**Crystals of the CsCl type: net spin moments per atom**

Using GPAW 26.7.0, the net spin moments per atom were calculated at the PBE level for 9 crystals of the CsCl type, and the values are summarised in the following table. The mean atomic mass given in the table is derived from the composition alone and is not a result of the calculations.

<table>
<tr><th>crystal</th><th>mean atomic mass (u)</th><th>net moment per atom (μB)</th></tr>
<tr><td>MnGa</td><td>62.3</td><td>0.000</td></tr>
<tr><td>MnAu</td><td>126.0</td><td>0.000</td></tr>
<tr><td>LiMn</td><td>30.9</td><td>0.000</td></tr>
<tr><td>TaFe</td><td>118.4</td><td>0.454</td></tr>
<tr><td>CuRh</td><td>83.2</td><td>0.509</td></tr>
<tr><td>CrFe</td><td>53.9</td><td>0.945</td></tr>
<tr><td>ScV</td><td>47.9</td><td>1.685</td></tr>
<tr><td>FePd</td><td>81.1</td><td>1.709</td></tr>
<tr><td>FeNi</td><td>57.3</td><td>1.757</td></tr>
</table>

The mean net spin moment per atom is 0.000 μB for the 3 crystals that contain manganese and 1.177 μB for those that do not. The mean atomic mass gives no useful indication of the net spin moment per atom for the crystals listed here.